For 8 crystals that contain sodium, the minimum direct gaps were calculated with PBEsol in VASP 6.6.1. The values are given below. Prior to these calculations, all structures had been relaxed with PBE. Unlike the other columns, the mean atomic mass is fixed by the formula.

```
crystal,structure,minimum direct gap (eV),mean atomic mass (u)
Na3LiFe4Se8,P1,0.45,58.19
Na3PSe4,I-43m,1.07,51.98
NaBiO2,P4mm,1.50,65.99
Na3TaNb2O9,P-3m1,1.91,38.65
NaSbO3,R-3,2.66,38.55
Na6CdCl8,Fm-3m,3.99,35.60
RbNaTiF6,F-43m,4.78,30.03
Na2WO4,spinel,4.80,41.97
```

As a rule, the mean atomic mass falls as the minimum direct gap rises in this table. An exception is Na2WO4: its minimum direct gap is larger than that of NaSbO3 (4.80 eV against 2.66 eV), yet its mean atomic mass is higher (41.97 u against 38.55 u).